## Point defects in crystals that contain chlorine, calculated maximum atomic spin moment, change in volume per atom and distance to the site's neighbours

Each row gives maximum atomic spin moment, change in volume per atom and distance to the site's neighbours for one of 10 point defects in crystals that contain chlorine. The numbers were calculated with PBEsol, using GPAW.

| crystal | crystal structure | defect | max. spin moment of an atom (μB) | change in volume (%) | mean distance to neighbours (Å) |
|---|---|---|---|---|---|
| CsCl | rock salt | Se-doped, cell of 32 atoms | 0.3 | 0.93 | 3.5331 |
| BaCl2 | fluorite | Y-doped, cell of 24 atoms | 0.4 | -3.78 | 2.9151 |
| LiCl | R-3m | 6.25% S, +1% biaxial strain in the (111) plane | 0.4 | -0.85 | 2.5532 |
| Ba2PCl | R-3m | 14.3% O | 0.1 | -2.17 | 3.1618 |
| MgCdCl4 | I-4 | In-doped, cell of 30 atoms | 0.2 | 0.50 | 2.6144 |
| Ca2Br3Cl | Pm | Bi-doped, cell of 24 atoms | 0.3 | 0.92 | 3.0530 |
| CsLi2Cl3 | Cmcm | Mn-doped, cell of 24 atoms | 3.6 | 2.44 | 2.5199 |
| KCl | rock salt | 6.25% O | 0.5 | -1.86 | 2.9495 |
| Cs2BrCl | P4/mmm | 25% S, +1.2% biaxial strain in the (001) plane | 0.4 | 0.24 | 3.8851 |
| Rb2ZnNiCl6 | P-3m1 | Ba-doped, cell of 30 atoms | 1.3 | -2.44 | 3.4108 |

Of all entries, Mn-doped CsLi2Cl3 has the largest maximum atomic spin moment, 3.6 μB. Ba2PCl with 14.3% O has the smallest one, 0.1 μB. The table shows no clear link between distance to the site's neighbours and maximum atomic spin moment. LiCl with 6.25% S has a distance to the site's neighbours of 2.5532 Å and Mn-doped CsLi2Cl3 one of 2.5199 Å. Their maximum atomic spin moment values, 0.4 μB and 3.6 μB, lie well apart.